The table lists the mean nearest-neighbour distance and surface energy of 18 films that contain indium. We calculate all values with PET-OMat-S in UPET.

```
crystal             crystal structure    film  mean nearest-neighbour distance (Å)  surface energy (J/m²)
Al2GaIn2Sb5(11-20)                R3m   6.8 Å                                 2.74                   0.43
AlGa2In2P5(010)                    Cm   6.0 Å                                 2.40                   0.72
GaInO3(001)                      C2/m  17.7 Å                                 1.92                   1.30
In2WMoAs2(100)                   C2/m  18.7 Å                                 2.68                   0.20
Al3InN4(11-20)                   P3m1   6.4 Å                                 1.87                   1.64
YSc3In2N6(100)                   C2/m  14.6 Å                                 2.21                   1.97
In2S3(0001)                      R-3c   5.9 Å                                 2.48                   0.22
In5As2P2N(11-20)                  R3m   8.3 Å                                 2.46                   0.38
Y2ScInN4(100)                  I4/mmm   9.5 Å                                 2.28                   0.84
InNiAuSn(11-20)                  P3m1   8.3 Å                                 2.59                   0.78
Al2GaInSb4(010)                    Cm   8.8 Å                                 2.71                   0.45
InAlSb2(11-20)                    R3m   4.5 Å                                 2.70                   0.36
In3Sb2As(100)                    Imm2   6.9 Å                                 2.74                   0.39
YScInN3(100)                     Imm2   8.4 Å                                 2.21                   2.07
InN(11-20)                   wurtzite   3.6 Å                                 2.07                   1.06
MgIn3(100)                     I4/mmm   9.2 Å                                 3.23                   0.41
GaInSb2(11-20)                    R3m   6.7 Å                                 2.73                   0.38
Li3GaIn(11-20)                    R3m   4.6 Å                                 2.72                   0.59
```

The mean nearest-neighbour distance and the surface energy run in opposite directions: where the mean nearest-neighbour distance is larger, the surface energy is usually lower. Al2GaIn2Sb5(11-20) and In2S3(0001) illustrate a departure: the mean nearest-neighbour distance is 2.74 Å for Al2GaIn2Sb5(11-20) and 2.48 Å for In2S3(0001), but the surface energy of Al2GaIn2Sb5(11-20) (0.43 J/m²) is higher than that of In2S3(0001) (0.22 J/m²). The 3 crystals that contain yttrium have a mean surface energy of 1.63 J/m², and the remaining ones a mean surface energy of 0.62 J/m². YScInN3(100) has the highest surface energy in the table (2.07 J/m²), and In2WMoAs2(100) has the lowest surface energy (0.20 J/m²).